## Point defects in crystals that contain arsenic: maximum shift of a host atom and outward shift of the neighbours

Below are PET-OMat-S results for 9 point defects in crystals that contain arsenic. The calculations were run in UPET and give the maximum shift of a host atom and outward shift of the neighbours of each crystal.

```
crystal     crystal structure                                                                              defect  max. shift of a host atom (Å)  mean outward shift of neighbours (Å)
Al3GaAs2P2               Pmm2                                          Al vacancy (site 2 of 3), cell of 31 atoms                            0.8                                  0.27
In8As5N3                I-4m2                                           N vacancy (site 1 of 2), cell of 31 atoms                            0.2                                  0.07
Ga3In3AsP5               P3m1                                    P-on-Ga antisite (site 2 of 3), cell of 36 atoms                            0.2                                  0.00
AlGa2As3                 Imm2                                                 Al-on-Ga antisite, cell of 30 atoms                            0.0                                 -0.01
Li2Zn2AsP                 R3m              As vacancy, +1.2% biaxial strain in the (0001) plane, cell of 23 atoms                            0.3                                 -0.11
AlGa5As6                   Pm                                          As vacancy (site 4 of 6), cell of 23 atoms                            0.5                                 -0.14
Al7As3P4                  R3m                                          As vacancy (site 2 of 3), cell of 41 atoms                            0.3                                 -0.18
GaAl3As4                  R3m  Al vacancy (site 3 of 3), −2% biaxial strain in the (0001) plane, cell of 31 atoms                            0.3                                 -0.19
In4AsN3                 P-43m                                                        As vacancy, cell of 31 atoms                            0.3                                 -0.28
```

Of all crystals listed, the Al vacancy in Al3GaAs2P2 has the largest outward shift of the neighbours (0.27 Å). The As vacancy in In4AsN3 has the smallest outward shift of the neighbours (-0.28 Å). The data give no sign of a systematic connection between maximum shift of a host atom and outward shift of the neighbours.